## Computed values for crystals of space group R3m: estimated Vickers hardness, maximum zone-centre phonon frequency without LO shift, longitudinal speed of sound and elastic constant C12

The table below covers 15 crystals of space group R3m. For each one it gives the estimated Vickers hardness, maximum zone-centre phonon frequency without LO shift, longitudinal speed of sound and elastic constant C12 as I computed them with PET-OMAD-S+D3(BJ) in UPET 0.3.1.

| crystal | estimated Vickers hardness (GPa) | max. phonon at Γ, no LO shift (cm⁻¹) | longitudinal speed of sound (km/s) | C12 (GPa) |
|---|---|---|---|---|
| In7Sb2As5 | 3.42 | 225.7 | 3.825 | 38.8 |
| Ga7Sb2As5 | 5.12 | 270.1 | 4.417 | 40.1 |
| AlGa4Sb5 | 4.00 | 331.8 | 4.023 | 36.0 |
| Ga5As4P | 5.89 | 363.7 | 4.883 | 47.4 |
| Al4SbAs3 | 4.91 | 375.0 | 5.238 | 44.3 |
| Al7Sb2As5 | 4.84 | 381.2 | 5.193 | 43.8 |
| Ga5In2P7 | 5.78 | 386.6 | 5.372 | 51.7 |
| Al4In3As4P3 | 4.90 | 390.8 | 5.150 | 49.3 |
| Al2AsP | 5.82 | 427.2 | 6.453 | 54.8 |
| GaAlP2 | 6.61 | 447.5 | 6.577 | 56.4 |
| Al5AsP4 | 6.18 | 472.9 | 7.145 | 57.3 |
| Al4Ga3As6N | 3.58 | 588.7 | 4.913 | 79.2 |
| Ga6InN7 | 13.38 | 727.0 | 6.799 | 113.9 |
| Si4SnC5 | 21.80 | 917.5 | 9.514 | 108.7 |
| Si7SnC8 | 22.92 | 918.8 | 10.157 | 105.1 |

Of all the entries, Si7SnC8 comes out with the highest maximum zone-centre phonon frequency without LO shift (918.8 cm⁻¹), while the lowest maximum zone-centre phonon frequency without LO shift belongs to In7Sb2As5 (225.7 cm⁻¹). Crystals with a higher elastic constant C12 mostly have a higher maximum zone-centre phonon frequency without LO shift as well, though not in every case. It doesn't hold for every pair. For Ga5As4P I get an elastic constant C12 of 47.4 GPa and a maximum zone-centre phonon frequency without LO shift of 363.7 cm⁻¹, for Al7Sb2As5 an elastic constant C12 of 43.8 GPa and a maximum zone-centre phonon frequency without LO shift of 381.2 cm⁻¹, so Ga5As4P has the higher elastic constant C12 but its maximum zone-centre phonon frequency without LO shift is lower.